Listed below are the formation energy, maximum zone-centre phonon frequency without LO shift and minimum optical phonon frequency of 10 crystals of four elements. All values are calculated, with SevenNet-0 as the method and SevenNet as the program.

```
crystal      structure  formation energy (eV/atom)  max. phonon at Γ, no LO shift (cm⁻¹)  min. optical phonon at Γ (cm⁻¹)
Ga3InSb2P2         R3m                     -0.1963                                   344                             35.0
BaHf2PbO6         Pmm2                     -3.0102                                   700                             34.8
Pd2Pt2Si3Ge         Pm                     -0.5776                                   320                             40.8
CaLi4CdGe2        R-3m                     -0.3581                                   358                            -41.6
Al2Ga2SnO8        C2/m                     -2.2813                                   740                            103.6
Ti2NbAlC2         P3m1                     -0.7733                                   646                             47.9
Cd6TeSeS4         P3m1                     -0.5935                                   265                             20.0
HfRuSn2O6         C2/m                     -1.7278                                   715                             66.9
SrZr2PbO6         Pmm2                     -2.8452                                   768                           -110.1
SrZrRu6Si4      P6/mmm                     -0.5235                                   461                           -116.3
```

The values of formation energy are bounded by those of Ga3InSb2P2 and BaHf2PbO6, at -0.1963 eV/atom and -3.0102 eV/atom respectively. Crystals with a higher formation energy tend to have a lower maximum zone-centre phonon frequency without LO shift, although the relation is not strict. The comparison of CaLi4CdGe2 with Cd6TeSeS4 runs against this tendency. Although the formation energy of CaLi4CdGe2 is higher, at -0.3581 eV/atom compared with -0.5935 eV/atom, its maximum zone-centre phonon frequency without LO shift of 358 cm⁻¹ is higher than the 265 cm⁻¹ of Cd6TeSeS4. The tendency is not followed by Al2Ga2SnO8 and BaHf2PbO6 either. For Al2Ga2SnO8 the formation energy is -2.2813 eV/atom and for BaHf2PbO6 it is -3.0102 eV/atom, so that Al2Ga2SnO8 has the higher formation energy. Its maximum zone-centre phonon frequency without LO shift, however, is higher: 740 cm⁻¹ for Al2Ga2SnO8 against 700 cm⁻¹ for BaHf2PbO6.

Where a phonon frequency in the table is listed as negative, the frequency is in fact imaginary. This means that the crystal is not stable in the structure considered.